Here we collect 11 crystals of space group I-4m2 and list their elastic constant C33, Young's modulus and effective hole mass. All values were calculated with LDA, using GPAW 26.7.0.

| crystal | C33 (GPa) | Young's modulus (GPa) | hole mass (mₑ) |
|---|---|---|---|
| AlIn2AsP2 | 101.2 | 91.53 | 0.16 |
| TiSi2C3 | 338.2 | 221.57 | 0.72 |
| Al3Sb2As | 88.3 | 83.33 | 0.18 |
| AlGa2AsP2 | 128.3 | 121.68 | 0.22 |
| AlGa2SbP2 | 112.6 | 107.95 | 0.17 |
| Al2GaAs2P | 119.0 | 112.22 | 0.22 |
| MgZn2Se3 | 87.0 | 64.21 | 0.30 |
| MgCd2Te2S | 60.5 | 39.74 | 0.26 |
| BeCd2Se3 | 95.2 | 61.23 | 0.22 |
| HfGeO4 | 283.7 | 170.12 | 3.79 |
| AlGa2P2N | 164.2 | 147.84 | 0.26 |

If we sort the table by Young's modulus, TiSi2C3 comes out on top with 221.57 GPa and MgCd2Te2S at the bottom with 39.74 GPa. On the whole, elastic constant C33 and Young's modulus move in the same direction here. Crystals with a higher elastic constant C33 mostly show a higher Young's modulus. The tendency does not hold everywhere. Take BeCd2Se3 and Al3Sb2As: BeCd2Se3 has the higher elastic constant C33, 95.2 GPa against 88.3 GPa, but its Young's modulus of 61.23 GPa is lower than the 83.33 GPa of Al3Sb2As.